## Table of volume per atom, formation energy and band gap for crystals that contain indium

This table holds calculated volume per atom, formation energy and band gap for 10 crystals that contain indium. The calculations used r2SCAN and were run in VASP. Unlike the other columns, the mean atomic mass follows from the formula alone and needs no calculation.

```
crystal          structure  volume per atom (Å³)  mean atomic mass (u)  formation energy (eV/atom)  band gap (eV)
InSiCN                P3m1                12.614                 42.23                     -0.1972           1.93
Al2InBP4                Cm                19.337                 37.94                     -0.3359           0.75
In3B2As3P2             R3m                21.327                 65.28                      0.0221           0.00
Na2AlIn              F-43m                22.319                 46.95                     -0.0846           0.00
InAuSb                Amm2                25.149                144.52                     -0.0969           0.00
AlIn5As2P4            P3m1                25.678                 72.90                     -0.4069           0.91
Ga2In4As5P              Cm                25.987                 83.69                     -0.3977           0.35
AlIn2As3              P3m1                26.514                 80.23                     -0.4487           0.69
In3As2P               Imm2                27.538                 87.55                     -0.3834           0.37
Cs3RbLi2In2Br12        R3m                32.941                 84.33                     -1.7339           2.75
```

The mean atomic mass and the volume per atom tend to move together in this set: crystals with a higher mean atomic mass usually have a larger volume per atom. Against this trend, InAuSb has a volume per atom of 25.149 Å³, which is smaller than the 26.514 Å³ of AlIn2As3, although its mean atomic mass of 144.52 u is higher than the 80.23 u of AlIn2As3.

The calculations here do not establish that each crystal can be made. A few of them exist only on paper.